**Mean nearest-neighbour distance and work function of films with (100) faces that contain phosphorus**

Calculated values of mean nearest-neighbour distance and work function are given for 18 films with (100) faces that contain phosphorus. The calculations used r2SCAN in VASP.

```
crystal         crystal structure    film  mean nearest-neighbour distance (Å)  work function (eV)
P3N5(100)                    Imm2   6.5 Å                                1.620               6.767
B3P2N(100)                   Imm2   4.5 Å                                1.657               5.816
PdP2(100)                    C2/c   8.8 Å                                2.234               5.206
NiSi2P3(100)                 Imm2   5.2 Å                                2.202               5.201
CoP(100)                     Pnma   7.5 Å                                2.177               5.191
TaAsP(100)                   C2/m  12.1 Å                                2.545               4.757
ZrCuSiP(100)               P4/nmm   3.6 Å                                2.371               4.749
In3AsP2(100)               I4/mmm   5.9 Å                                2.713               4.748
CrP2(100)                    C2/m  10.6 Å                                2.303               4.684
GaRu2P(100)                  P2_1  14.1 Å                                2.328               4.638
ZrNiP2(100)                P4/nmm   7.2 Å                                2.376               4.580
LuCoCuP2(100)               I-4m2   7.5 Å                                2.324               3.948
KNi2Sb2P2(100)               Immm   6.3 Å                                2.397               3.880
NbAsP(100)                   C2/m  11.9 Å                                2.446               3.749
NbP2(100)                    C2/m  11.6 Å                                2.407               3.711
SrPd2P2(100)               I4/mmm   4.2 Å                                2.435               3.477
SrSnP(100)                 P4/nmm   8.6 Å                                2.631               3.289
K2PbPCl(100)                 Cmmm   6.5 Å                                2.983               2.465
```

The largest work function belongs to P3N5(100) and the smallest work function to K2PbPCl(100). On the whole, the work function falls as the mean nearest-neighbour distance rises.

Compare TaAsP(100) with LuCoCuP2(100): the mean nearest-neighbour distance is 2.545 Å against 2.324 Å, so larger for TaAsP(100), while the work function of TaAsP(100) is larger, 4.757 eV against 3.948 eV. In3AsP2(100) relative to KNi2Sb2P2(100) is a further case. Its mean nearest-neighbour distance is larger (2.713 Å and 2.397 Å respectively), whereas its work function is larger (4.748 eV and 3.880 eV respectively).